The following values of the minimum direct gaps refer to 12 crystals of three elements and were obtained from PBEsol calculations performed with Quantum ESPRESSO. All structures used here were previously relaxed with r2SCAN. No calculation enters the mean atomic mass, which is determined by the formula of each crystal.

| crystal | mean atomic mass (u) | minimum direct gap (eV) |
|---|---|---|
| NaAuTe4 (P2/c) | 121.7 | 0.842 |
| KSrI3 (P4/mbm) | 101.5 | 3.390 |
| Ba2PbO4 (Pbam) | 78.0 | 1.612 |
| AlAgSe2 (I-42d) | 73.2 | 1.110 |
| K2SeBr6 (Fm-3m) | 70.7 | 1.914 |
| PbTiO3 (I4/m) | 60.6 | 2.243 |
| RbYS2 (R-3m) | 59.6 | 2.881 |
| LaYO3 (Pnma) | 55.2 | 4.477 |
| WMoO6 (P4mm) | 47.0 | 0.159 |
| GeSn3O8 (Pmmm) | 46.4 | 0.799 |
| Li2TiF6 (P4_2/mnm) | 19.5 | 4.595 |
| NaNO2 (Imm2) | 17.2 | 2.531 |

Comparing the minimum direct gap with the mean atomic mass across the table reveals no evident trend. Among the crystals listed, Li2TiF6 has the largest minimum direct gap, at 4.595 eV, and WMoO6 the smallest, at 0.159 eV.